# Calculated density and volume per atom of crystals that contain oxygen

Using VASP with PBE, we calculated the density and volume per atom of 8 crystals that contain oxygen. Here are the numbers. The mean atomic mass column is derived from the formula alone and is not part of the computed results.

| crystal | structure | density (g/cm³) | mean atomic mass (u) | volume per atom (Å³) |
|---|---|---|---|---|
| SiO | P2_13 | 2.685 | 22.04 | 13.6 |
| CuO | C2/c | 5.939 | 39.77 | 11.1 |
| InCd3O | Pm-3m | 4.930 | 93.61 | 31.5 |
| FePb2O4 | P6/mmm | 5.779 | 76.32 | 21.9 |
| HfBO | P6_3/mmc | 6.614 | 68.43 | 17.2 |
| MgZn2O3 | Pm | 5.137 | 33.84 | 10.9 |
| SrAl2O2 | I4/mmm | 2.993 | 34.72 | 19.3 |
| Sn2PbO2 | P3m1 | 6.906 | 95.32 | 22.9 |

Crystals with a larger volume per atom tend to have a higher mean atomic mass as well, though not in every case. For SiO against CuO it works the other way: the larger volume per atom belongs to SiO (13.6 Å³ against 11.1 Å³), but the mean atomic mass of SiO is lower (22.04 u against 39.77 u). The volume per atom is largest for InCd3O (31.5 Å³) and smallest for MgZn2O3 (10.9 Å³).

PBE usually gives volumes slightly larger than measured, and so densities slightly too low.